Calculations with LDA (VWN) in FLEUR supplied the degree of spin polarisation near the Fermi level and density of states near the Fermi level shown below for 7 crystals of space group Immm. The geometries were taken from an earlier relaxation with PBEsol.

```
crystal,degree of spin polarisation (%),DOS within 0.2 eV of the Fermi level (states/eV per atom)
EuZnSi,85,1.31
Co2Ni5,74,1.29
EuZnGe,86,1.28
Co4Ni,70,1.12
EuZnSn,68,0.97
Fe2MoB4,58,0.57
CrGa4,35,0.35
```

As a rule, though not without exceptions, the crystals whose density of states near the Fermi level is higher also have the higher degree of spin polarisation near the Fermi level. Compared with EuZnGe, EuZnSi has the higher density of states near the Fermi level (1.31 states/eV per atom against 1.28 states/eV per atom) and yet the lower degree of spin polarisation near the Fermi level (85 % against 86 %).